The rows hold 10 crystals of space group C222 that contain molybdenum. Their volume per atom and lattice parameter c are calculated values, obtained with MACE-MPA-0 in MACE. Unlike the other values, mean atomic mass is taken directly from the formula.

```
crystal	volume per atom (Å³)	c (Å)	mean atomic mass (u)
Ti2WMoSi8	13.71	4.68	50.02
Hf2WMoSi8	14.83	4.84	71.79
Zr2WMoSi8	14.99	4.86	57.24
ZrHfMo2O8	14.18	5.68	49.13
Cr2MoSi6	12.58	6.33	40.94
Ti2MoSi6	13.84	6.50	40.02
Ti2MoSi4Ge2	14.50	6.58	49.92
NbMo2Si6	13.85	6.58	50.37
Ta2MoSi6	14.14	6.59	69.60
NbAl6Mo2	15.84	6.90	49.63
```

The largest lattice parameter c belongs to NbAl6Mo2 (6.90 Å), and the smallest lattice parameter c to Ti2WMoSi8 (4.68 Å). Here the volume per atom of a crystal does not help to predict its lattice parameter c. Compare Ti2WMoSi8 (volume per atom 13.71 Å³, lattice parameter c 4.68 Å) with Ti2MoSi6 (volume per atom 13.84 Å³, lattice parameter c 6.50 Å). The volume per atom is nearly equal, the lattice parameter c is not.